**Distance to the site's neighbours, change in volume per atom and density of states near the Fermi level for a set of point defects in crystals that contain zirconium**

Here are calculated values for 11 point defects in crystals that contain zirconium, covering distance to the site's neighbours, change in volume per atom and density of states near the Fermi level, obtained with r2SCAN+D3(BJ)-ATM using the unnamed code.

```
crystal	crystal structure	defect	mean distance to neighbours (Å)	change in volume (%)	DOS within 0.4 eV of the Fermi level (states/eV per atom)
Zr4Hf	P-6m2	16.7% Y	3.253	1.09	0.932
Zr5Ga2C3	R-3m	Al-doped, cell of 30 atoms	3.164	0.35	0.297
ZrHfTe2Se2	P3m1	12.5% Bi	3.069	-0.31	0.219
ZrTe	WC type	I-doped, cell of 36 atoms	2.945	0.16	0.327
ZrHfTi2Si8	Cm	12.5% Ta	2.689	0.21	0.284
ZrN	rock salt	Se-doped, cell of 54 atoms	2.542	2.45	0.328
ZrB2	P6/mmm	Sc-doped, cell of 54 atoms	2.528	-0.17	0.075
ZrTa3C4	Pm-3m	Si-doped, cell of 32 atoms	2.420	3.06	0.306
Zr3HfNb2N6	P-6m2	8.33% Sn	2.392	0.79	0.320
Zr3CN	R3c	O-doped, cell of 30 atoms	2.313	-0.64	0.541
ZrHfTiN3	P3m1	25% Sc	2.246	-0.60	0.328
```

Of all the entries, Zr4Hf with 16.7% Y shows the highest density of states near the Fermi level (0.932 states/eV per atom) and Sc-doped ZrB2 the lowest (0.075 states/eV per atom). Comparing the density of states near the Fermi level with the distance to the site's neighbours row by row, no consistent pattern shows up. I-doped ZrTe and ZrHfTiN3 with 25% Sc have nearly the same density of states near the Fermi level (0.327 states/eV per atom and 0.328 states/eV per atom), yet their distance to the site's neighbours differs clearly, at 2.945 Å and 2.246 Å.